Longitudinal speed of sound and elastic constant C11 of crystals that contain rhodium

What we had here were 13 crystals that contain rhodium, and for each of them we calculated the longitudinal speed of sound and elastic constant C11 with PBEsol, using VASP.

| crystal | structure | longitudinal speed of sound (km/s) | C11 (GPa) |
|---|---|---|---|
| YRh | CsCl type | 4.56 | 165.31 |
| K2NaRhF6 | Fm-3m | 4.71 | 104.96 |
| RhSe2 | Pa-3 | 5.16 | 239.27 |
| GaRh | P2_13 | 5.35 | 294.99 |
| TiRhSb | half-Heusler | 5.42 | 230.26 |
| Ga2RhRu | Heusler | 5.84 | 362.88 |
| CuRhO2 | R-3m | 5.89 | 235.26 |
| RhS2 | Pa-3 | 6.10 | 265.78 |
| MgRh2O4 | spinel | 6.34 | 237.30 |
| RhRu | P-3m1 | 6.45 | 566.69 |
| TiRh7 | Fm-3m | 6.52 | 436.55 |
| BeRh | CsCl type | 6.55 | 404.94 |
| Al2RhMo | P4/mmm | 6.60 | 347.77 |

As a tendency rather than a strict rule, the crystals with the higher longitudinal speeds of sound also had the higher elastic constants C11. CuRhO2 and GaRh were among the cases that broke the trend. With 5.89 km/s, CuRhO2 had a longitudinal speed of sound that was higher than the 5.35 km/s of GaRh, and still its elastic constant C11 of 235.26 GPa was lower than the 294.99 GPa of GaRh. Of all the crystals, Al2RhMo had the highest longitudinal speed of sound, 6.60 km/s, and YRh had the lowest longitudinal speed of sound, 4.56 km/s.